**Gap between filled and empty levels and maximum atomic spin moment across point defects in crystals that contain oxygen**

Below are gap between filled and empty levels and maximum atomic spin moment of 12 point defects in crystals that contain oxygen. The values come from HISS calculations run in the unnamed code. All structures were relaxed with r2SCAN before these calculations.

```
crystal,crystal structure,defect,gap between filled and empty levels (eV),max. spin moment of an atom (μB)
CuScO2,P6_3/mmc,"far pair of P dopants, cell of 32 atoms",0.000,0.307
SrTiO3,I4/mcm,"As-doped, cell of 40 atoms",0.000,0.455
NiMoO4,P2/c,"Cr-doped, cell of 24 atoms",0.000,2.576
ZnMoO4,–,"Li-doped, sheet, cell of 36 atoms",0.855,0.648
TiO2,rutile,6.25% Br,1.223,0.670
LiRuBi2O6,P2_1/c,"O vacancy (4-fold site), cell of 39 atoms",1.424,1.860
PbTiO3,P4mm,"Re-doped, cell of 40 atoms",1.446,1.664
Sr3GeO5,P-43m,"Bi-doped, cell of 36 atoms",1.932,0.206
Nb2Cu3O8,P-1,"Ti-doped, cell of 26 atoms",2.088,0.796
SrSiO3,C2/c,"B-doped, cell of 30 atoms",3.260,0.385
SrO2,Cmcm,"Y-doped, cell of 36 atoms",4.054,0.508
Ba2ZrO4,I4/mmm,"V-doped, cell of 35 atoms",4.487,0.864
```

No clear link between maximum atomic spin moment and gap between filled and empty levels appears in these data. At the top of the maximum atomic spin moment range is Cr-doped NiMoO4 with 2.576 μB. At the bottom is Bi-doped Sr3GeO5 with 0.206 μB.